Calculations with r2SCAN+rVV10 in VASP give the density of states near the Fermi level and net spin moment per atom for each of the 8 films with (110) faces that contain iron in the table. The geometry of each crystal was taken from a previous relaxation with PBEsol.

```
crystal        crystal structure                    film  DOS within 0.2 eV of the Fermi level (states/eV per atom)  net moment per atom (μB)
CrFeRh2(110)                Pmmm                   4.2 Å                                                       1.07                      1.69
FeNi(110)                 P4/mmm                   5.2 Å                                                       0.88                      1.83
FeW3(110)                  Fm-3m                   8.7 Å                                                       0.85                      0.52
MnAlFe2(110)             Heusler                   4.0 Å                                                       0.78                      1.95
MnFeCoNi(110)               Pmm2                   4.0 Å                                                       0.70                      2.35
MnFeNi(110)                 I4mm                   8.6 Å                                                       0.68                      2.42
FeCoB(110)                  Fmmm                   7.1 Å                                                       0.60                      1.23
TiFeRu2(110)                   –  9 Å, Fe at the surface                                                       0.59                      0.97
```

In this table, the net spin moment per atom and the density of states near the Fermi level show no clear relation to each other.